## Crystals that contain cadmium: formation energy, mean nearest-neighbour distance and band gap

For each of 11 crystals that contain cadmium, the table gives the formation energy, mean nearest-neighbour distance and band gap as calculated with PBEsol in SIESTA.

| crystal | structure | formation energy (eV/atom) | mean nearest-neighbour distance (Å) | band gap (eV) |
|---|---|---|---|---|
| Be4CdSe4S | Imm2 | -0.7048 | 2.21 | 2.8 |
| CaCdF4 | R-3m | -3.2337 | 2.34 | 4.3 |
| CsCdF3 | cubic perovskite | -2.7035 | 2.41 | 3.3 |
| Zn2Cd2HgSe4S | Cm | -0.5190 | 2.50 | 0.5 |
| Mg3Cd2Se2S3 | R3m | -1.0461 | 2.52 | 1.8 |
| TaCd2SbAs4 | Pmm2 | 0.1674 | 2.54 | 0.0 |
| In8CdNi | C222 | 0.0217 | 2.69 | 0.0 |
| Mg3Zn2CdTe6 | P3m1 | -0.5331 | 2.73 | 1.2 |
| In2CdGeSb4 | I-42m | 0.0084 | 2.74 | 0.0 |
| Na3Li3CdBr8 | C2/m | -1.6055 | 2.81 | 3.4 |
| La2Mg7Cd | C222 | -0.0151 | 2.99 | 0.0 |

The band gaps and formation energies broadly run in opposite directions: crystals with a larger band gap mostly show a lower formation energy. One departure from the tendency involves Be4CdSe4S and Mg3Cd2Se2S3. Although Be4CdSe4S has the larger band gap of the two, at 2.8 eV against 1.8 eV, its formation energy of -0.7048 eV/atom is higher than the -1.0461 eV/atom of Mg3Cd2Se2S3. The highest formation energy in the table belongs to TaCd2SbAs4, at 0.1674 eV/atom, and the lowest to CaCdF4, at -3.2337 eV/atom. Measured band gaps are usually larger than those calculated with PBEsol.